# Table of longitudinal speed of sound, density and Debye temperature for crystals of space group P6_3/mmc

This table covers 9 crystals of space group P6_3/mmc. Their longitudinal speed of sound, density and Debye temperature were calculated with PET-OMat-S using UPET 0.3.1.

| crystal | longitudinal speed of sound (km/s) | density (g/cm³) | elastic Debye temperature (K) |
|---|---|---|---|
| VCrN2 | 9.888 | 6.47 | 992.20 |
| Nb4GeC3 | 7.357 | 7.67 | 592.98 |
| MnAl2Si | 7.171 | 4.12 | 516.21 |
| Zr4AlN3 | 7.089 | 6.28 | 564.83 |
| Al3Co | 6.919 | 4.10 | 500.69 |
| ScWC2 | 6.856 | 9.38 | 602.13 |
| Zr2HfN3 | 6.747 | 9.29 | 561.13 |
| Li2S | 6.641 | 1.62 | 512.38 |
| TaAl2C2 | 6.162 | 6.87 | 478.10 |

Between TaAl2C2, at 6.162 km/s, and VCrN2, at 9.888 km/s, lie all other longitudinal speeds of sound of the table. In most cases, a crystal whose longitudinal speed of sound is higher also has a higher Debye temperature. MnAl2Si runs against this tendency: its longitudinal speed of sound of 7.171 km/s is higher than that of ScWC2 (6.856 km/s), yet its Debye temperature, 516.21 K, is lower than the 602.13 K of ScWC2.